Values of maximum gap near the Fermi level, change in volume per atom and distance to the site's neighbours for 13 germanium-doped crystals follow. They were calculated with PBE in VASP.

| crystal | crystal structure | defect | max. gap near the Fermi level (eV) | change in volume (%) | mean distance to neighbours (Å) |
|---|---|---|---|---|---|
| Ga4As3P | P-43m | Ge-doped, cell of 32 atoms | 0.249 | 1.145 | 2.51 |
| AlSb | zinc blende | Ge-doped, cell of 32 atoms | 1.182 | -1.371 | 2.50 |
| AlGaSbAs | R3m | Ge-doped, cell of 28 atoms | 0.361 | -0.044 | 2.49 |
| Al2AsP | R3m | Ge-doped, +1.2% biaxial strain in the (0001) plane, cell of 28 atoms | 1.158 | 0.777 | 2.47 |
| AlP | zinc blende | Ge-doped, cell of 32 atoms | 1.250 | 1.055 | 2.46 |
| GaP | wurtzite | Ge-doped, cell of 36 atoms | 1.041 | 0.787 | 2.42 |
| VCoSi | half-Heusler | Ge-doped, cell of 24 atoms | 0.565 | 0.671 | 2.38 |
| Si4SnC5 | R3m | Ge-doped, cell of 40 atoms | 1.249 | -1.731 | 1.96 |
| AlBN2 | P3m1 | Ge-doped, cell of 36 atoms | 3.258 | 1.045 | 1.94 |
| Mg2SiSnN4 | I-4 | Ge-doped, cell of 32 atoms | 1.933 | 1.356 | 1.88 |
| ScAlN2 | Cm | Ge-doped, cell of 36 atoms | 2.094 | -0.530 | 1.87 |
| CaBi2O4 | Imma | Ge-doped, cell of 28 atoms | 1.743 | -3.603 | 1.83 |
| ScBO3 | R-3c | Ge-doped, cell of 40 atoms | 2.416 | 2.298 | 1.81 |

The change in volume per atom ranges from -3.603 % for Ge-doped CaBi2O4 to 2.298 % for Ge-doped ScBO3. Across the table, maximum gap near the Fermi level and change in volume per atom vary without a clear relation. For Ge-doped AlP the maximum gap near the Fermi level is 1.250 eV and the change in volume per atom 1.055 %, for Ge-doped Si4SnC5 they are 1.249 eV and -1.731 %. Similar maximum gap near the Fermi level, clearly different change in volume per atom.